**Crystals of three elements: magnetocrystalline anisotropy per volume, formation energy and orbital moment of the most magnetic element**

The table below lists the magnetocrystalline anisotropy per volume, formation energy and orbital moment of the most magnetic element of 12 crystals of three elements, and every value in it was calculated with r2SCAN in the unnamed plane-wave code.

<table>
<tr><th>crystal</th><th>structure</th><th>magnetic anisotropy per volume, positive for an easy axis (MJ/m³)</th><th>formation energy (eV/atom)</th><th>orbital moment of the most magnetic element (μB)</th></tr>
<tr><td>Mn4Co3Pt</td><td>P4/mmm</td><td>4.0</td><td>-0.287</td><td>0.0112</td></tr>
<tr><td>Sc2GaCo</td><td>P4/mmm</td><td>0.1</td><td>-0.552</td><td>0.0442</td></tr>
<tr><td>Cr2Pd5Pt</td><td>I4/mmm</td><td>2.3</td><td>-0.176</td><td>0.0645</td></tr>
<tr><td>Sc2InCo</td><td>P4/mmm</td><td>0.0</td><td>-0.493</td><td>0.0457</td></tr>
<tr><td>FeCu3Se4</td><td>P-43m</td><td>0.0</td><td>-0.293</td><td>0.0591</td></tr>
<tr><td>Fe6Si2B</td><td>P-62m</td><td>0.0</td><td>-0.267</td><td>0.0433</td></tr>
<tr><td>FeNiPd2</td><td>P4/mmm</td><td>0.1</td><td>-0.118</td><td>0.0545</td></tr>
<tr><td>Sc2AlCo</td><td>P4/mmm</td><td>0.1</td><td>-0.458</td><td>0.0439</td></tr>
<tr><td>FeCu3S4</td><td>P-43m</td><td>0.0</td><td>-0.387</td><td>0.0113</td></tr>
<tr><td>FeCo2Si</td><td>Heusler</td><td>0.0</td><td>-0.432</td><td>0.0350</td></tr>
<tr><td>ZnFeCo2</td><td>Heusler</td><td>0.0</td><td>-0.064</td><td>0.0393</td></tr>
<tr><td>Mn4Co3Pd</td><td>P4/mmm</td><td>0.4</td><td>-0.225</td><td>0.0069</td></tr>
</table>

If we sort the table by orbital moment of the most magnetic element, Cr2Pd5Pt comes out on top with 0.0645 μB, and Mn4Co3Pd sits at the bottom with 0.0069 μB. Knowing the magnetocrystalline anisotropy per volume of a crystal in this table does not tell us much about its orbital moment of the most magnetic element, since the two show no clear relation here. The series Sc2AlCo 0.0439 μB, Sc2GaCo 0.0442 μB, Sc2InCo 0.0457 μB, in which a single element moves down its group, shows an orbital moment of the most magnetic element that increases step by step.